### Films with (100) faces that contain silicon: mean nearest-neighbour distance and work function

Calculations with PBEsol in GPAW 26.7.0 provided the mean nearest-neighbour distance and work function for the 9 films with (100) faces that contain silicon in the following table.

```
crystal        crystal structure                    film  mean nearest-neighbour distance (Å)  work function (eV)
YAlSi(100)                  Cmcm                   4.0 Å                                2.647                3.58
SrScSi4(100)               I-4m2                   6.3 Å                                2.525                3.61
HfTiSi2(100)                   –  7 Å, Hf at the surface                                2.665                3.70
Ti2SiGe(100)                C2/m                   4.3 Å                                2.612                3.72
Hf2GaSi(100)              Pmn2_1                   5.6 Å                                2.613                4.24
Ti2Si3Ge(100)                 C2                   8.4 Å                                2.539                4.26
LiZrSiAs(100)             P4/nmm                   3.6 Å                                2.501                4.40
W2MoSi6(100)                C2/m                  11.8 Å                                2.499                4.82
NiSi(100)                   Pmmn                   7.4 Å                                2.300                4.96
```

Of all entries, HfTiSi2(100) has the largest mean nearest-neighbour distance (2.665 Å) and NiSi(100) the smallest (2.300 Å). There is a tendency for the mean nearest-neighbour distance to be smaller where the work function is larger. Compared with SrScSi4(100), Hf2GaSi(100) has the larger work function (4.24 eV against 3.61 eV), but its mean nearest-neighbour distance, 2.613 Å, is larger than the 2.525 Å of SrScSi4(100).